# Calculated maximum atomic spin moments for crystals of space group P4/mmm

The table lists maximum atomic spin moments for 13 crystals of space group P4/mmm, calculated with PBE in VASP. The mean atomic mass in the table comes from the formula of each crystal rather than from the calculations.

```
crystal	max. spin moment of an atom (μB)	mean atomic mass (u)
Y5Ni15B4	0.0	57.0
Y2TiCoO6	0.7	38.1
Co2AuSn	0.7	108.4
Ni3Pd	0.7	70.6
ScCr2CuS4	1.1	42.6
CoAg	1.8	83.4
HfVSe4	1.9	90.9
Mn6GaGe	2.0	59.0
ScMnGa3	2.6	61.8
Mn8Fe5Ni3	2.8	55.9
MnFe2CoNi8	3.1	57.9
MnNi9Si2	3.2	53.3
SrEuS2	6.6	75.9
```

Of all the entries, SrEuS2 reaches the largest maximum atomic spin moment and Y5Ni15B4 the smallest, with 6.6 μB and 0.0 μB respectively. The mean atomic mass and the maximum atomic spin moment vary largely independently of one another across the table. For Y5Ni15B4 and MnFe2CoNi8, the mean atomic mass is nearly equal (57.0 u against 57.9 u), whereas the maximum atomic spin moment differs markedly (0.0 μB against 3.1 μB).